Calculated band gap and effective electron mass for crystals that contain germanium

Calculated band gap and effective electron mass for 6 crystals that contain germanium (PBEsol, VASP). Geometries: taken from a prior relaxation with LDA. Mean atomic mass comes straight from the formula, not from the calculations.

| crystal | structure | band gap (eV) | mean atomic mass (u) | electron mass (mₑ) |
|---|---|---|---|---|
| Si3GeSe4S4 | P1 | 1.71 | 50.08 | 0.65 |
| SiGe3Se4S4 | P1 | 1.37 | 57.51 | 0.53 |
| SiGeSe2S2 | P1 | 1.37 | 53.80 | 0.51 |
| Mg2GeSnO6 | R3 | 3.47 | 33.59 | 0.32 |
| Ge3SnO8 | C2/m | 1.54 | 38.72 | 0.23 |
| Cd2GeSnO6 | R3 | 1.50 | 51.22 | 0.19 |

Most crystals with a larger band gap have a lower mean atomic mass, but the trend is not strict. Against the trend, Si3GeSe4S4 has a mean atomic mass of 50.08 u, higher than the 38.72 u of Ge3SnO8, even though its band gap of 1.71 eV is larger than the 1.54 eV of Ge3SnO8. Mean band gap: 1.48 eV for the 3 crystals that contain sulfur, 2.17 eV for the rest.